Crystals of two elements: calculated minimum direct gaps

For 14 crystals of two elements, we calculated the minimum direct gaps with rSCAN, using VASP 6.6.1, and the results are collected in the table below. The calculations start from structures that had already been relaxed with r2SCAN. No calculation is needed for the mean atomic mass, which follows from the formula of each crystal.

| crystal | structure | minimum direct gap (eV) | mean atomic mass (u) |
|---|---|---|---|
| SrF2 | fluorite | 7.6 | 41.87 |
| MgO | rock salt | 5.7 | 20.15 |
| SiC | zinc blende | 5.1 | 20.05 |
| GeO2 | P4_12_12 | 4.1 | 34.88 |
| Ga2O3 | R-3c | 3.7 | 37.49 |
| CdCl2 | Pnnm | 3.4 | 61.10 |
| SbO2 | C2/c | 2.8 | 51.25 |
| ZnS | wurtzite | 2.8 | 48.72 |
| SnO2 | Pbcn | 2.1 | 50.24 |
| Mg2Ge | antifluorite | 1.6 | 40.41 |
| InCl | Cmcm | 1.5 | 75.13 |
| WO3 | P4/ncc | 1.4 | 57.96 |
| CdAs2 | I4_122 | 1.1 | 87.42 |
| GaSb | zinc blende | 0.4 | 95.74 |

There is a broad tendency for the mean atomic mass to be lower in crystals whose minimum direct gap is larger. Compare CdCl2 with Mg2Ge. The minimum direct gap is larger for CdCl2 (3.4 eV against 1.6 eV), but the mean atomic mass of CdCl2 is higher (61.10 u against 40.41 u). The largest minimum direct gap in the table belongs to SrF2 (7.6 eV), and the smallest belongs to GaSb (0.4 eV).